# Table of work function, net spin moment per atom and surface energy for films with (11-20) faces

The table below lists the work function, net spin moment per atom and surface energy of 20 films with (11-20) faces, all calculated with PBE in SIESTA.

\begin{tabular}{lrrrrr}
\hline
crystal & crystal structure & film & work function (eV) & net moment per atom (μB) & surface energy (J/m²) \\
\hline
FeCuSe2(11-20) & P3m1 & 5.9 Å & 5.358 & 0.63 & 0.196 \\
CrSb(11-20) & NiAs type & 4.0 Å & 5.071 & 1.50 & 0.748 \\
CrAgSe2(11-20) & R3m & 5.6 Å & 4.956 & 0.75 & 0.547 \\
MnTe(11-20) & NiAs type & 4.2 Å & 4.818 & 2.27 & 0.231 \\
NiCu(11-20) & R-3m & 6.3 Å & 4.323 & 0.25 & 2.315 \\
CoNiPd(11-20) & P3m1 & 3.9 Å & 4.314 & 1.04 & 2.063 \\
NiPd(11-20) & R-3m & 6.7 Å & 4.257 & 0.54 & 1.891 \\
FeNi2Pt(11-20) & P-6m2 & 7.9 Å & 4.252 & 1.14 & 2.316 \\
Ni2Cu5(11-20) & R-3m & 3.8 Å & 4.250 & 0.16 & 2.131 \\
Co2Ir(11-20) & CdI2 type & 6.6 Å & 4.243 & 1.33 & 2.760 \\
FePd(11-20) & R-3m & 8.2 Å & 4.202 & 1.68 & 1.788 \\
Co2Ni3Cu2(11-20) & R3m & 6.2 Å & 4.194 & 0.80 & 2.440 \\
CoRh(11-20) & R-3m & 6.6 Å & 4.171 & 1.35 & 2.367 \\
CoCu(11-20) & WC type & 6.2 Å & 4.148 & 0.88 & 2.333 \\
CoNiCu(11-20) & P3m1 & 6.3 Å & 4.034 & 0.82 & 2.492 \\
NaCrSe2(11-20) & R-3m & 5.7 Å & 3.974 & 0.75 & 0.686 \\
AlCoNi(11-20) & P3m1 & 3.9 Å & 3.909 & 0.55 & 2.138 \\
FeNi(11-20) & WC type & 4.9 Å & 3.746 & 1.80 & 2.601 \\
TaFeN2(11-20) & P-6m2 & 5.9 Å & 3.488 & 0.53 & 1.677 \\
NaFeO2(11-20) & R-3m & 4.6 Å & 3.109 & 0.97 & 0.872 \\
\hline
\end{tabular}

Of all the crystals in the table, MnTe(11-20) has the largest net spin moment per atom at 2.27 μB, while Ni2Cu5(11-20) has the smallest at 0.16 μB. We could not find any clear connection between the surface energy and the net spin moment per atom in these crystals.